## Computed values of band gap and mean nearest-neighbour distance for crystals that contain sodium

I used VASP with TPSS to calculate the band gap and mean nearest-neighbour distance for 15 crystals that contain sodium. The table gives the values I obtained. I did not calculate the mean atomic mass, since it can be worked out from the chemical formula alone.

| crystal | structure | band gap (eV) | mean nearest-neighbour distance (Å) | mean atomic mass (u) |
|---|---|---|---|---|
| NaCl | rock salt | 5.4 | 2.8414 | 29.22 |
| Rb2NaAlF6 | Fm-3m | 7.3 | 2.1231 | 33.49 |
| Na2BrCl | P4/mmm | 4.9 | 2.9218 | 40.33 |
| NaCu3O2 | R-3m | 1.3 | 1.9065 | 40.94 |
| Na2SnCl6 | Fm-3m | 2.6 | 2.6939 | 41.93 |
| NaBr | rock salt | 4.4 | 3.0055 | 51.45 |
| Na2PtC2 | P-3m1 | 0.3 | 1.9749 | 53.02 |
| Na4IBr3 | Pm-3m | 4.2 | 3.0844 | 57.32 |
| NaLiTa2S6 | Cmmm | 0.0 | 2.5112 | 58.42 |
| Na2IBr | P4/mmm | 4.1 | 3.1477 | 63.20 |
| NaI | CsCl type | 2.5 | 3.5070 | 74.95 |
| NaI | rock salt | 3.9 | 3.2543 | 74.95 |
| NaLiTa2Se6 | Cmmm | 0.0 | 2.6368 | 86.57 |
| NaGeI3 | cubic perovskite | 0.5 | 3.1643 | 95.26 |
| NaBi2 | cubic Laves | 0.0 | 3.5142 | 146.98 |

The mean atomic mass and the band gap mostly move in opposite directions: when the mean atomic mass is higher, the band gap is usually smaller. I noticed at least one case that does not fit. With 74.95 u, the mean atomic mass of NaI (rock salt) is higher than the 53.02 u of Na2PtC2, but the band gap of NaI (rock salt) is larger, at 3.9 eV against 0.3 eV. Na4IBr3 and NaCu3O2 also do not follow the pattern. With 57.32 u, Na4IBr3 has the higher mean atomic mass of the two (NaCu3O2 has 40.94 u), but its band gap is larger: 4.2 eV for Na4IBr3 and 1.3 eV for NaCu3O2. The band gap decreases steadily through the series NaCl 5.4 eV, NaBr 4.4 eV, NaI (rock salt) 3.9 eV, in which one element is swapped for the next heavier one in the same group. Na4IBr3 and NaLiTa2S6 have nearly the same mean atomic mass (57.32 u and 58.42 u), but their band gaps are clearly different, at 4.2 eV and 0.0 eV.